I calculated the maximum zone-centre phonon frequency without LO shift, Young's modulus and lattice parameter b of 8 crystals of space group Pm that contain selenium with MACE-MPA-0+D3(BJ) in MACE, and the table below lists the results.

| crystal | max. phonon at Γ, no LO shift (cm⁻¹) | Young's modulus (GPa) | b (Å) |
|---|---|---|---|
| Bi3SbTe4Se2 | 174.30 | 45 | 4.259 |
| Sb2Te2Se | 182.76 | 43 | 4.205 |
| Zn4Te3Se | 204.23 | 54 | 4.248 |
| GaIn7Te4Se4 | 231.58 | 31 | 4.112 |
| ZrSnSe2S2 | 305.24 | 56 | 3.705 |
| GeSnSe2S2 | 316.33 | 46 | 3.599 |
| Mo4Te6SeS | 358.08 | 60 | 3.402 |
| Zn3BeCd4Se8 | 477.40 | 50 | 4.088 |

- Crystals with a larger lattice parameter b mostly have a lower maximum zone-centre phonon frequency without LO shift, though not without exceptions.
- An exception I find is Zn3BeCd4Se8, whose lattice parameter b (4.088 Å) is larger than that of GeSnSe2S2 (3.599 Å) while its maximum zone-centre phonon frequency without LO shift (477.40 cm⁻¹) is higher than that of GeSnSe2S2 (316.33 cm⁻¹).
- I get a mean maximum zone-centre phonon frequency without LO shift of 230.19 cm⁻¹ for the 5 crystals that contain tellurium and 366.32 cm⁻¹ for the remaining ones.
- A similar lattice parameter b does not mean a similar maximum zone-centre phonon frequency without LO shift here: GaIn7Te4Se4 has 4.112 Å and 231.58 cm⁻¹, Zn3BeCd4Se8 has 4.088 Å and 477.40 cm⁻¹.